This entry collects the band gap, ionisation energy, mean nearest-neighbour distance and electron affinity of 11 films that contain oxygen. The values are results of PBE calculations performed with VASP 6.6.1.

```
crystal        crystal structure                    film  band gap (eV)  ionisation energy (eV)  mean nearest-neighbour distance (Å)  electron affinity (eV)
SiO2(001)                      –   7 Å, O at the surface           3.54                   8.082                                1.589                   4.546
TiO2(100)                   C2/m                  17.6 Å           2.73                   7.443                                1.856                   4.713
MgTiO3(100)                 C2/m                   6.3 Å           3.97                   7.568                                1.876                   3.597
LiNbO3(11-20)                R3c                   7.8 Å           3.05                   7.168                                1.879                   4.117
BaO2(001)                 I4/mmm                   6.9 Å           2.58                   4.394                                1.893                   1.810
MgO(11-20)              P6_3/mmc                   5.3 Å           2.95                   5.339                                1.992                   2.387
HfO2(010)                 Pca2_1                   5.1 Å           3.47                   7.189                                2.000                   3.721
SnO2(001)                   Pa-3                   7.8 Å           0.67                   7.218                                2.038                   6.553
ZrO2(010)                 P2_1/c                  10.5 Å           1.99                   3.648                                2.047                   1.662
Mg3ZnO4(100)                   –  8 Å, Mg at the surface           2.31                   4.828                                2.114                   2.522
LuInO3(100)                 C2/m                   5.8 Å           2.23                   6.079                                2.148                   3.845
```

The largest electron affinity in the table belongs to SnO2(001) (6.553 eV). The smallest is that of ZrO2(010) (1.662 eV). In general, a larger electron affinity is accompanied by a higher ionisation energy, though the relation is not strict. The tendency does not hold for LiNbO3(11-20) and MgTiO3(100). With an electron affinity of 4.117 eV, LiNbO3(11-20) lies above MgTiO3(100) at 3.597 eV, yet the ionisation energy of LiNbO3(11-20) is lower, with 7.168 eV against 7.568 eV. An additional case of this kind is given by SnO2(001) and SiO2(001), for which the larger electron affinity belongs to SnO2(001) (6.553 eV, compared with 4.546 eV for SiO2(001)), whereas the ionisation energy of SnO2(001) is lower (7.218 eV, compared with 8.082 eV).